Take 19 crystals that contain cobalt. Their formation energy and mean nearest-neighbour distance were worked out with PBEsol in GPAW, and that is what the table shows. Unlike the other columns, the mean atomic mass follows from the formula alone. Keep in mind that the calculations say nothing about whether each crystal can be made, and some of these exist only on paper.

```
crystal      structure  formation energy (eV/atom)  mean atomic mass (u)  mean nearest-neighbour distance (Å)
FeCoB             Ima2                       -0.34                  41.9                                2.111
CoNi3Si4            Pm                       -0.60                  43.4                                2.261
CoNi2PtSi4      P2_1/m                       -0.62                  60.5                                2.293
Co3WSi3Ge           R3                       -0.36                  64.7                                2.331
CoRuSi2Ge2        R-3m                       -0.27                  60.2                                2.354
Co2NiRuGe4          Pm                       -0.30                  71.0                                2.362
Al5CoCu3          P2/m                        0.04                  42.7                                2.386
TiCoSi           P-62m                       -0.86                  45.0                                2.393
FeCo              Amm2                        0.01                  57.4                                2.416
CoNiCu2             Cm                        0.10                  61.2                                2.425
ZrVCo6Ge5        P-6m2                       -0.37                  66.1                                2.444
Fe2CoAg           Cmmm                        0.25                  69.6                                2.446
MnFeCoNi          Pmmm                        0.04                  57.1                                2.450
Co9Ni2Pt        P4/mmm                        0.00                  70.2                                2.458
Co3Pd            P-6m2                        0.08                  70.8                                2.464
MnFeCoPt          P4mm                       -0.04                  91.2                                2.496
Hf3Zn2Ga3Co        P-6                       -0.41                 103.8                                2.550
LaGa5Co         P4/mmm                       -0.47                  78.1                                2.640
HfInFeCo         F-43m                       -0.23                 102.0                                2.662
```

There is a tendency here: where the mean atomic mass is higher, the mean nearest-neighbour distance is usually larger too. The tendency does not hold for every pair. Co2NiRuGe4 has the higher mean atomic mass (71.0 u against 57.1 u for MnFeCoNi), yet its mean nearest-neighbour distance of 2.362 Å is smaller than that of MnFeCoNi, at 2.450 Å. Likewise, if you compare CoNi2PtSi4 with Al5CoCu3, you find that the mean atomic mass of CoNi2PtSi4 is higher, at 60.5 u versus 42.7 u, but the mean nearest-neighbour distance of CoNi2PtSi4 (2.293 Å) is smaller than that of Al5CoCu3 (2.386 Å).